Here 16 films that contain gallium are set out with their minimum direct gap and mean nearest-neighbour distance. None of these figures is measured: each was computed with PBE in the unnamed code.

| crystal | crystal structure | film | minimum direct gap (eV) | mean nearest-neighbour distance (Å) |
|---|---|---|---|---|
| AgGaS2(110) | – | 8 Å, S at the surface | 1.71 | 2.3192 |
| GaAlP2(11-20) | R3m | 11.7 Å | 1.70 | 2.3604 |
| Ga3SbAs2(11-20) | P3m1 | 4.2 Å | 1.55 | 2.4711 |
| GaP(10-10) | wurtzite | 16.8 Å | 1.48 | 2.3550 |
| GaIn3N4(010) | Cm | 3.5 Å | 1.38 | 1.9643 |
| AlGaIn2Sb4(010) | Cm | 4.5 Å | 1.36 | 2.6982 |
| Ga2Ag2S3O(110) | – | 8 Å, O at the surface | 1.26 | 2.1675 |
| AlGaIn2P4(11-20) | P3m1 | 6.1 Å | 1.21 | 2.4245 |
| Ga2SbAs(11-20) | P3m1 | 8.4 Å | 1.09 | 2.5145 |
| Al2Ga3Sb5(11-20) | R3m | 8.8 Å | 1.02 | 2.6789 |
| AlGaIn2N4(11-20) | P3m1 | 6.7 Å | 0.99 | 1.9377 |
| GaCuO2(10-10) | P6_3/mmc | 13.1 Å | 0.98 | 1.8955 |
| Ga3As2P(100) | I-4m2 | 6.0 Å | 0.89 | 2.4271 |
| Ga3InN4(010) | Cm | 5.0 Å | 0.80 | 1.9265 |
| GaIn4Sb5(11-20) | R3m | 7.0 Å | 0.63 | 2.8133 |
| Ga3InSb2As2(11-20) | P3m1 | 10.7 Å | 0.58 | 2.5617 |

Looking down the mean nearest-neighbour distance column, the values run from 1.8955 Å for GaCuO2(10-10) up to 2.8133 Å for GaIn4Sb5(11-20). No clear tendency links the mean nearest-neighbour distances to the minimum direct gaps of these crystals.